# The volume per atom, Grüneisen parameter and entropy at 298 K of crystals that contain silicon

We computed the volume per atom, Grüneisen parameter and entropy at 298 K of 8 crystals that contain silicon at the PBEsol level in VASP 6.6.1, and the table gathers the values.

\begin{tabular}{lrrr}
\hline
crystal & volume per atom (Å³) & Grüneisen parameter at 300 K & entropy at 298 K (J/(K·mol of atoms)) \\
\hline
In2Si2O7 (C2/m) & 12.1 & 0.436 & 17.24 \\
PdSi (Pnma) & 14.5 & 1.741 & 28.71 \\
VRuSi (half-Heusler) & 15.1 & 1.495 & 28.26 \\
HfWSi (Pnma) & 16.2 & 1.615 & 29.20 \\
Li4Al4SiGe3 (P-43m) & 17.5 & 1.163 & 23.42 \\
SrPd2Si2 (I4/mmm) & 18.1 & 1.942 & 33.17 \\
ZrPdSi (half-Heusler) & 18.3 & 1.543 & 28.19 \\
Si7Sn (Amm2) & 21.6 & 0.426 & 22.70 \\
\hline
\end{tabular}

Broadly, where the entropy at 298 K is higher, the Grüneisen parameter is larger too. One exception is given by VRuSi and ZrPdSi: the entropy at 298 K is higher for VRuSi (28.26 J/(K·mol of atoms)) than for ZrPdSi (28.19 J/(K·mol of atoms)), while the Grüneisen parameter is smaller for VRuSi (1.495) than for ZrPdSi (1.543).